## Electron affinity, minimum direct gap and ionisation energy for films with (11-20) faces that contain oxygen

This table gives the electron affinity, minimum direct gap and ionisation energy of 8 films with (11-20) faces that contain oxygen. The values come from PBEsol calculations run in SIESTA. A prior relaxation with r2SCAN provided the structures for these calculations.

\begin{tabular}{lrrrrr}
\hline
crystal & crystal structure & film & electron affinity (eV) & minimum direct gap (eV) & ionisation energy (eV) \\
\hline
LaLuO3(11-20) & P3m1 & 5.6 Å & 0.897 & 3.31 & 3.837 \\
MgZnO2(11-20) & R3m & 4.9 Å & 3.126 & 2.29 & 5.298 \\
NaBiO3(11-20) & R-3 & 11.2 Å & 5.833 & 0.82 & 6.648 \\
MgScGaO4(11-20) & R3m & 4.9 Å & 2.284 & 3.16 & 5.397 \\
BaRu2O6(11-20) & P-31m & 5.3 Å & 4.484 & 0.39 & 4.872 \\
Al2CO(11-20) & P-6m2 & 5.2 Å & 2.987 & 2.50 & 4.821 \\
BaMgC2O6(11-20) & R-3m & 7.5 Å & 2.165 & 3.86 & 6.023 \\
ScInO3(11-20) & P3m1 & 11.8 Å & 2.982 & 2.15 & 5.113 \\
\hline
\end{tabular}

The largest minimum direct gap in the table belongs to BaMgC2O6(11-20), at 3.86 eV. The smallest belongs to BaRu2O6(11-20), at 0.39 eV. The minimum direct gap and the electron affinity tend to move in opposite directions. Where the minimum direct gap is larger, the electron affinity is mostly smaller.

Against the trend, the electron affinity of MgZnO2(11-20) is larger than that of ScInO3(11-20), at 3.126 eV against 2.982 eV. This holds although the minimum direct gap of MgZnO2(11-20) is larger, at 2.29 eV against 2.15 eV. For the 3 crystals that contain magnesium, the minimum direct gap averages 3.10 eV. For all others it averages 1.83 eV.